## Crystals of three elements and their calculated maximum atomic spin moment, degree of spin polarisation near the Fermi level and density of states near the Fermi level

The maximum atomic spin moment, degree of spin polarisation near the Fermi level and density of states near the Fermi level given here for 11 crystals of three elements were obtained by calculation, with PBEsol as the method and CP2K as the code. These calculations start from structures relaxed in a preceding step with r2SCAN.

| crystal | structure | max. spin moment of an atom (μB) | degree of spin polarisation (%) | DOS within 0.2 eV of the Fermi level (states/eV per atom) |
|---|---|---|---|---|
| CrSO6 | P4/mmm | 1.0 | 13.76 | 0.7 |
| CaCoF6 | R-3m | 0.8 | 99.98 | 0.6 |
| NbCrN2 | P-6m2 | 0.9 | 73.58 | 0.6 |
| NaNiO2 | R-3m | 0.8 | 99.99 | 0.6 |
| LiNiO2 | R-3m | 0.8 | 100.00 | 0.6 |
| LuMn2Si2 | I4/mmm | 2.2 | 18.16 | 0.6 |
| HfVO4 | R-3m | 1.3 | 100.00 | 0.5 |
| TaCrN2 | P4/mmm | 3.0 | 21.19 | 0.5 |
| MnPtSb | P4_2/mmc | 4.5 | 10.50 | 0.4 |
| MnPtAs | P4_2/mmc | 4.4 | 5.61 | 0.4 |
| Ca2VO4 | I4/mmm | 0.8 | 84.11 | 0.3 |

For most pairs of crystals in the table, the one whose maximum atomic spin moment is larger has the lower degree of spin polarisation near the Fermi level. One exception is HfVO4 compared with Ca2VO4. Although the maximum atomic spin moment of HfVO4 is larger, at 1.3 μB against 0.8 μB, its degree of spin polarisation near the Fermi level of 100.00 % is higher than the 84.11 % of Ca2VO4. The 3 crystals that contain manganese have a mean maximum atomic spin moment of 3.7 μB, while the remaining crystals average 1.2 μB.